# Crystals of space group Imma: shear modulus and Debye temperature

The shear modulus and Debye temperature shown here for 9 crystals of space group Imma come from PET-OMat-S calculations run in UPET.

<table>
<tr><th>crystal</th><th>shear modulus (GPa)</th><th>elastic Debye temperature (K)</th></tr>
<tr><td>TiTaMo</td><td>67</td><td>328</td></tr>
<tr><td>CaAlIn</td><td>27</td><td>292</td></tr>
<tr><td>ZrFePd</td><td>52</td><td>322</td></tr>
<tr><td>PdWS4</td><td>16</td><td>203</td></tr>
<tr><td>PdReS4</td><td>21</td><td>233</td></tr>
<tr><td>CeCoRu</td><td>12</td><td>145</td></tr>
<tr><td>CoCu</td><td>68</td><td>410</td></tr>
<tr><td>AlPtPb</td><td>20</td><td>161</td></tr>
<tr><td>CaTi2S4</td><td>31</td><td>388</td></tr>
</table>

Crystals with a higher Debye temperature mostly have a higher shear modulus as well. Not every pair follows this. For PdWS4, the Debye temperature is higher than for AlPtPb (203 K against 161 K), but the shear modulus is lower (16 GPa against 20 GPa). Debye temperature ranges from 145 K for CeCoRu to 410 K for CoCu.